## Calculated Grüneisen parameter and volume per atom for crystals of space group R-3m

This table covers Grüneisen parameter and volume per atom for 13 crystals of space group R-3m. The numbers come from calculations. They were run in UPET with PET-OMAD-S.

```
crystal	Grüneisen parameter at 300 K	volume per atom (Å³)
Sc2ZrB6	1.2	9.90
LuHf2B6	1.5	10.05
Lu2ZrB6	3.8	10.44
GaInO2	1.3	12.75
Pd	2.4	14.58
KYO2	1.6	15.69
Al3Ag	2.3	16.18
Sr2BrN	1.6	23.74
CdSnSe2	2.2	24.32
Ca2PBr	1.7	26.12
RbScSe2	1.5	26.64
LiYTe2	1.3	27.51
AgBiTe2	2.4	28.15
```

Compare the Grüneisen parameter with the volume per atom. No clear pattern appears. Lu2ZrB6 has the largest Grüneisen parameter in the table, at 3.8. Sc2ZrB6 has the smallest, at 1.2.